For 15 crystals of four elements, the band gap and refractive index were calculated with HLE16 using VASP 6.6.1 and are given below. All calculations start from structures relaxed with r2SCAN.

```
crystal	band gap (eV)	long-wavelength refractive index
Zn3HgSeS3 (P3m1)	2.072	2.25
Al6SbAsP4 (C222)	2.154	2.71
Al2Ga3InN6 (P-4m2)	2.206	2.23
YAl2Ga3N6 (P-4m2)	2.544	2.24
Mg2GaAuS4 (I-42m)	2.654	2.09
Zn3CdSeS3 (P3m1)	2.789	2.13
Ba2ZnWO6 (Fm-3m)	3.021	2.06
ScAl2Ga3N6 (P-4m2)	3.115	2.23
Sr2ZnWO6 (I4/m)	3.159	2.03
Ca2ZnWO6 (I4/m)	3.169	2.06
LiGaSeS (I2_12_12_1)	3.384	2.07
Mg2GaAgS4 (I-42m)	3.473	1.97
Sc2TiSnO7 (Cm)	4.039	1.98
Sc2GeSnO7 (Cm)	4.243	1.88
Sc2SiSnO7 (Cm)	4.443	1.84
```

In this set, Sc2SiSnO7 has the lowest refractive index, 1.84, and Al6SbAsP4 the highest, 2.71. As a tendency, the refractive index is lower for the crystals with a larger band gap. ScAl2Ga3N6 does not follow this tendency: its band gap is larger than that of Mg2GaAuS4 (3.115 eV compared with 2.654 eV), yet its refractive index is higher (2.23 compared with 2.09). Sr2ZnWO6 and LiGaSeS form another exception. Although LiGaSeS has the larger band gap of the two, at 3.384 eV compared with 3.159 eV, its refractive index of 2.07 is higher than the 2.03 of Sr2ZnWO6. Averaged over the 4 crystals that contain aluminium, the refractive index is 2.35, compared with 2.03 for the rest.